Results for crystals of space group P6_3/mmc: density and maximum atomic spin moment

The table below lists the density and maximum atomic spin moment of 11 crystals of space group P6_3/mmc, which I calculated with r2SCAN in VASP 6.6.1.

```
crystal,density (g/cm³),max. spin moment of an atom (μB)
SrMnO3,5.1,2.80
V3Si,5.7,0.32
RbCuCl3,3.5,0.56
CsNiI3,4.9,1.41
Ru2Si,9.7,0.98
CsMnI3,4.6,4.46
CsVBr3,4.3,2.66
MnCoGe,8.1,3.61
TiZn2,6.7,1.12
InCo2,8.9,1.99
CaMnO3,4.3,2.75
```

In this table the density and the maximum atomic spin moment showed no clear relation. Of all the crystals in the table, Ru2Si came out with the highest density, 9.7 g/cm³, while RbCuCl3 came out with the lowest density, 3.5 g/cm³.